Table of densities for crystals of three elements

Calculations with SevenNet-l3i5 in SevenNet 0.13.0 give the densities of the 14 crystals of three elements shown in the table. The mean atomic mass is not a result of the calculations. It follows directly from the chemical formula.

```
crystal    structure  mean atomic mass (u)  density (g/cm³)
NaEuTl2       P4/mmm                145.93             8.11
Zn4PdPt3        Pmm2                119.15            13.27
Tl3AsS3          R3m                112.03             6.38
GaInTe2         I222                109.94             5.81
LiTlRu2       I4/mmm                103.36            10.96
Ga2BiP           R3m                 94.85             6.01
Hf4Co7Ge6      Im-3m                 91.90            10.71
Mn2RuGe        F-43m                 70.89             9.15
Zr3HfC4         C2/m                 62.53             7.96
TiMnB           Fmmm                 37.87             6.25
SrTiO3        I4/mcm                 36.70             4.98
NbVO5             Cm                 31.98             3.84
GaAlN2           R3m                 31.18             4.64
Mg3CdO4         P3m1                 31.17             3.86
```

The density is highest for Zn4PdPt3 and lowest for NbVO5, at 13.27 g/cm³ and 3.84 g/cm³ respectively. In general, the higher the mean atomic mass, the higher the density, although the trend is not strict. An exception: Tl3AsS3 has a higher mean atomic mass than Hf4Co7Ge6 (112.03 u and 91.90 u), but the density of Tl3AsS3, 6.38 g/cm³, is lower than that of Hf4Co7Ge6, 10.71 g/cm³. Why is Tl3AsS3 less dense than Hf4Co7Ge6 despite its heavier atoms? Its atoms take up more room (29.18 Å³ against 14.24 Å³), and density is mean atomic mass over volume per atom. For the 3 entries that contain oxygen, the density averages 4.23 g/cm³. For all other entries it averages 8.11 g/cm³.